This report covers 7 films that contain tin. For each of them I calculated the ionisation energy and band gap with optB88-vdW in CP2K, and the table gives the values.

| crystal | crystal structure | film | ionisation energy (eV) | band gap (eV) |
|---|---|---|---|---|
| HfSnO4(100) | Cmmm | 6.8 Å | 7.994 | 1.58 |
| SnPbSe2(11-20) | R-3m | 4.3 Å | 4.839 | 1.31 |
| Si3Sn(010) | Fmm2 | 4.8 Å, H-capped | 5.146 | 1.29 |
| Hf3Sn3S4O8(010) | – | 7 Å, S at the surface | 6.973 | 1.22 |
| SnS(110) | Pnma | 7.6 Å | 5.213 | 1.17 |
| ZnSnAs2(110) | I-42d | 4.1 Å | 5.154 | 0.95 |
| Hf3Sn3Se4O8(010) | – | 7 Å, Se at the surface | 5.897 | 0.39 |

Knowing the band gap of a crystal here tells me little about its ionisation energy. Among the crystals that contain oxygen, 3 in all, the ionisation energy averages 6.955 eV, against 5.088 eV for the others.